The electron affinity, band gap and ionisation energy of 13 films with (100) faces were calculated with WC, using SIESTA, and are collected in the table.

```
crystal            crystal structure                     film  electron affinity (eV)  band gap (eV)  ionisation energy (eV)
K2HBrO(100)                   P2_1/m                   12.6 Å                   0.558          3.718                     4.3
La4Y2O9(100)                    C2/m                   13.5 Å                   1.370          1.932                     3.3
Mg5ZnO6(100)                       –  13 Å, Mg at the surface                   1.474          3.411                     4.9
NaZnSb(100)                   P4/nmm                    4.4 Å                   2.637          0.520                     3.2
Si3Sn(100)                    Pmn2_1         10.1 Å, H-capped                   3.647          0.942                     4.6
HfTiO4(100)                    I-4m2                    5.9 Å                   4.007          2.523                     6.5
Mg3ZnCd2O6(100)                    –  13 Å, Cd at the surface                   4.267          0.542                     4.8
In3As2N(100)                    Imm2                    6.0 Å                   4.301          0.711                     5.0
LiAgF2(100)                   Pmn2_1                    9.4 Å                   4.895          1.010                     5.9
Zn3Hg3H2F10(100)                   –   10 Å, H at the surface                   4.973          0.633                     5.6
TiO2(100)                     rutile                   13.9 Å                   5.350          2.114                     7.5
Zn3Hg3Cl2F10(100)                  –  10 Å, Cl at the surface                   5.906          0.620                     6.5
ZnHgF4(100)                        –   10 Å, F at the surface                   5.926          1.790                     7.7
```

The electron affinity of ZnHgF4(100), 5.926 eV, is the largest electron affinity in the set. At the other end lies K2HBrO(100), with 0.558 eV. In most cases, the electron affinity is larger where the ionisation energy is higher. HfTiO4(100) and Zn3Hg3H2F10(100) run counter to this trend. The ionisation energy is 6.5 eV for HfTiO4(100) and 5.6 eV for Zn3Hg3H2F10(100), whereas the electron affinity is 4.007 eV and 4.973 eV, so that the electron affinity of HfTiO4(100) is smaller despite its higher ionisation energy. A similar departure occurs for K2HBrO(100) and NaZnSb(100). Although K2HBrO(100) has the higher ionisation energy (4.3 eV, compared with 3.2 eV for NaZnSb(100)), the electron affinity of K2HBrO(100) is smaller, at 0.558 eV against 2.637 eV. Averaged over the 4 crystals that contain fluorine, the electron affinity is 5.425 eV. For the remaining crystals, the mean is 3.068 eV.